Crystals of space group R3m: minimum direct gap, mean nearest-neighbour distance and density

For this report, the minimum direct gap, mean nearest-neighbour distance and density of 7 crystals of space group R3m were calculated with PBE using the unnamed code, and the results are collected in the following table.

```
crystal    minimum direct gap (eV)  mean nearest-neighbour distance (Å)  density (g/cm³)
Al2O3                          4.0                                1.883              3.6
RbTaO3                         3.3                                2.113              7.6
BaCaTi2O6                      2.5                                2.014              4.8
HfC                            0.8                                2.169              9.9
Ti2AlNi2P                      0.4                                2.392              5.1
SiSn                           0.3                                2.625              4.4
Al3In2Sb5                      0.3                                2.725              4.7
```

In most cases, the crystals with a larger mean nearest-neighbour distance are the ones whose minimum direct gap is smaller, so the two properties tend to change in opposite directions. When RbTaO3 and BaCaTi2O6 are compared, the tendency is reversed: RbTaO3 has the larger mean nearest-neighbour distance, 2.113 Å against 2.014 Å, yet its minimum direct gap is larger, 3.3 eV against 2.5 eV. Taking only the 3 crystals that contain oxygen, the mean minimum direct gap is 3.3 eV, while for the remaining crystals it is 0.5 eV.